## Calculated minimum direct gap, mean nearest-neighbour distance and effective hole mass of crystals that contain oxygen

The following table gathers 6 crystals that contain oxygen, together with their minimum direct gap, mean nearest-neighbour distance and effective hole mass as calculated at the RPBE level in VASP.

| crystal | structure | minimum direct gap (eV) | mean nearest-neighbour distance (Å) | hole mass (mₑ) |
|---|---|---|---|---|
| SnO2 | rutile | 0.5 | 2.100 | 1.51 |
| YVSi2O8 | I-4m2 | 0.8 | 1.737 | 2.70 |
| VGaSi2O8 | I-4m2 | 1.3 | 1.697 | 1.88 |
| BaTiAl2O6 | I-42m | 1.8 | 1.983 | 1.37 |
| Ge2N2O | Cmc2_1 | 2.4 | 1.835 | 1.44 |
| BaSrZr2O6 | Pmm2 | 3.5 | 2.255 | 1.39 |

There is a general tendency in the table for the effective hole mass to decrease as the mean nearest-neighbour distance increases. You can see an exception in SnO2 and BaTiAl2O6: SnO2 has the larger mean nearest-neighbour distance of the two, 2.100 Å compared with 1.983 Å, and still its effective hole mass (1.51 mₑ) is larger than that of BaTiAl2O6 (1.37 mₑ). The mean nearest-neighbour distance is largest for BaSrZr2O6, at 2.255 Å, and smallest for VGaSi2O8, at 1.697 Å.